# A table of shear modulus, volume per atom and transverse speed of sound for crystals that contain titanium

The table below lists the shear modulus, volume per atom and transverse speed of sound of 13 crystals that contain titanium, all calculated with PET-OMat-S in UPET.

| crystal | shear modulus (GPa) | volume per atom (Å³) | transverse speed of sound (km/s) |
|---|---|---|---|
| HfTi2C3 (Immm) | 155 | 11.04 | 4.461 |
| HfTi2Nb2C2N3 (Imm2) | 149 | 10.88 | 4.312 |
| TiTa2Si2 (P4/mbm) | 117 | 15.59 | 3.430 |
| HfTi2VO8 (P-1) | 106 | 11.11 | 4.331 |
| Ti3WO8 (C2/m) | 83 | 11.12 | 3.836 |
| Ti2TaAl2W3 (C2) | 72 | 16.19 | 2.518 |
| TiAl2Co2 (I4/mmm) | 71 | 13.42 | 3.624 |
| Ti4Co3IrSb4 (P-43m) | 70 | 17.76 | 2.925 |
| HfTiRu3 (P4mm) | 64 | 15.73 | 2.399 |
| TiAlCoCu (P4mm) | 58 | 13.14 | 3.047 |
| Ti5Al4Cu (P4/mmm) | 55 | 15.84 | 3.574 |
| Y2TiGe2 (P4/mbm) | 54 | 21.86 | 3.083 |
| Ti2TaW5 (I4/mmm) | 49 | 16.31 | 1.787 |

Where the volume per atom is larger, the shear modulus is usually lower. One pair that goes against it is Ti2TaAl2W3 and TiAlCoCu. Although Ti2TaAl2W3 has the larger volume per atom, 16.19 Å³ compared with 13.14 Å³, its shear modulus of 72 GPa is higher than the 58 GPa of TiAlCoCu. Similar volumes per atom, 11.04 Å³ for HfTi2C3 and 11.12 Å³ for Ti3WO8, go here with clearly different shear moduli, 155 GPa and 83 GPa. The highest shear modulus in the table belongs to HfTi2C3, at 155 GPa, and the lowest shear modulus to Ti2TaW5, at 49 GPa.

A calculation can describe a crystal without showing that it can be made. Some of the crystals here exist only on paper.